**Table of ionisation energy, electron affinity and band gap for films with (010) faces**

For 8 films with (010) faces, the ionisation energy, electron affinity and band gap were calculated with r2SCAN, using GPAW, and are collected in the table below. All crystal structures had first been relaxed with PBEsol, and the calculations start from these.

| crystal | crystal structure | film | ionisation energy (eV) | electron affinity (eV) | band gap (eV) |
|---|---|---|---|---|---|
| GeSnO4(010) | Cmmm | 9.8 Å | 7.5 | 6.09 | 1.389 |
| ZnCdF4(010) | Cmmm | 14.0 Å | 8.4 | 5.09 | 3.296 |
| Cu2GeS3(010) | Cc | 11.1 Å | 5.2 | 4.56 | 0.639 |
| RbInBr4(010) | P2_1/c | 3.6 Å | 6.6 | 3.75 | 2.852 |
| Si5Ge(010) | Imm2 | 11.6 Å, H-capped | 4.7 | 3.55 | 1.159 |
| Si3Ge(010) | Pmn2_1 | 7.8 Å, H-capped | 4.9 | 3.48 | 1.413 |
| CaAgSb(010) | Pnma | 4.6 Å | 4.0 | 3.27 | 0.735 |
| Zn2Cd2TeSe3(010) | Cm | 4.2 Å | 6.1 | 3.23 | 2.821 |

With 3.296 eV, the band gap of ZnCdF4(010) is the largest in the table. The band gap of Cu2GeS3(010), 0.639 eV, is the smallest. There is a general trend in the table. When the band gap is larger, the ionisation energy is in most cases higher as well.

The trend does not hold for Si5Ge(010) and Cu2GeS3(010). Although Si5Ge(010) has the larger band gap, 1.159 eV compared with 0.639 eV, its ionisation energy of 4.7 eV is lower than that of Cu2GeS3(010), 5.2 eV. GeSnO4(010) and Si3Ge(010) have nearly the same band gap (1.389 eV and 1.413 eV), but clearly different values of ionisation energy: 7.5 eV and 4.9 eV. Among the crystals, 4 contain germanium. Their mean band gap is 1.150 eV, while the other crystals have a mean of 2.426 eV.